### Computed effective electron mass, formation energy, band gap and volume per atom of crystals that contain oxygen

The effective electron mass, formation energy, band gap and volume per atom shown here for 14 crystals that contain oxygen were obtained by calculation, with PBEsol as the method and VASP as the program.

| crystal | electron mass (mₑ) | formation energy (eV/atom) | band gap (eV) | volume per atom (Å³) |
|---|---|---|---|---|
| Ba2Sr2ZrHf3O12 (P4mm) | 0.468 | -3.457 | 3.45 | 14.13 |
| ZrAl2O5 (Cmcm) | 1.494 | -3.204 | 4.75 | 11.13 |
| BaHfSO2 (P4/mmm) | 0.376 | -2.801 | 1.99 | 17.74 |
| NaLi3Nb4O12 (R3) | 1.330 | -2.648 | 3.27 | 10.94 |
| ZrHfSn2O8 (I-4) | 0.418 | -2.630 | 3.10 | 11.28 |
| Si3SnO8 (Fmm2) | 0.878 | -2.455 | 3.47 | 20.06 |
| NbCrO4 (Cmcm) | 0.811 | -2.326 | 0.68 | 12.37 |
| LaAuO2 (P6_3/mmc) | 0.473 | -2.232 | 2.45 | 18.91 |
| ZrGe2SnO8 (C222) | 0.378 | -2.094 | 2.10 | 12.35 |
| Ca2TeSeO6 (Pm) | 1.668 | -1.950 | 1.86 | 14.20 |
| SrZnSn2O6 (R3) | 0.231 | -1.943 | 1.64 | 12.86 |
| AlIn3O6 (Pm) | 0.160 | -1.813 | 0.60 | 12.15 |
| LaSn2BiO6 (R-3) | 0.991 | -1.667 | 1.09 | 16.36 |
| Mg3Cd5O8 (Pm) | 0.159 | -1.640 | 0.55 | 14.49 |

No crystal in the table exceeds ZrAl2O5 in band gap, which reaches 4.75 eV there, and none falls below Mg3Cd5O8, at 0.55 eV. If we compare the formation energy with the band gap, the one generally rises as the other falls, though not in every case. The tendency does not always hold. For Si3SnO8 the formation energy is -2.455 eV/atom, for BaHfSO2 it is -2.801 eV/atom. The band gap of Si3SnO8 is 3.47 eV, which is larger than the 1.99 eV of BaHfSO2.